Maximum zone-centre phonon frequency without LO shift, bulk modulus and Young's modulus of crystals of four elements

In this exercise we look at 12 crystals of four elements. Their maximum zone-centre phonon frequency without LO shift, bulk modulus and Young's modulus were calculated with LDA, using CP2K 2026.2, and are listed in the table.

| crystal | structure | max. phonon at Γ, no LO shift (cm⁻¹) | bulk modulus (GPa) | Young's modulus (GPa) |
|---|---|---|---|---|
| GaInTeSe | P3m1 | 259.0 | 28.81 | 42.20 |
| GaIn3BiAs3 | Amm2 | 218.5 | 53.28 | 59.88 |
| BiSbTeSe2 | P2/m | 180.5 | 45.11 | 68.78 |
| GeBi2Sb2Te7 | P-3m1 | 167.7 | 43.94 | 71.62 |
| AlGaBiAs | I2_12_12_1 | 350.7 | 57.88 | 84.48 |
| Al2GaSb2As | Cm | 347.5 | 61.50 | 90.34 |
| CdCoSb2S2 | Pm | 306.6 | 90.47 | 94.48 |
| AlGaSbAs | R3m | 330.4 | 64.13 | 95.48 |
| Al2InAs2P | I-4m2 | 405.5 | 73.62 | 98.15 |
| Al2GaAs2P | I-4m2 | 423.0 | 78.87 | 115.47 |
| InBAsP | P3m1 | 705.5 | 86.97 | 122.86 |
| B4SbAsP2 | Pmm2 | 746.8 | 146.19 | 309.85 |

In most cases, a crystal with a higher maximum zone-centre phonon frequency without LO shift also has a higher Young's modulus. Compare GaInTeSe with GeBi2Sb2Te7. The maximum zone-centre phonon frequency without LO shift of GaInTeSe is higher (259.0 cm⁻¹ against 167.7 cm⁻¹), while its Young's modulus is lower (42.20 GPa against 71.62 GPa). Likewise, AlGaBiAs does not fit the pattern when set beside CdCoSb2S2. Its maximum zone-centre phonon frequency without LO shift is higher (350.7 cm⁻¹ against 306.6 cm⁻¹), yet the Young's modulus of AlGaBiAs is lower than that of CdCoSb2S2, 84.48 GPa against 94.48 GPa. For the maximum zone-centre phonon frequency without LO shift, the extremes are B4SbAsP2 at 746.8 cm⁻¹ and GeBi2Sb2Te7 at 167.7 cm⁻¹.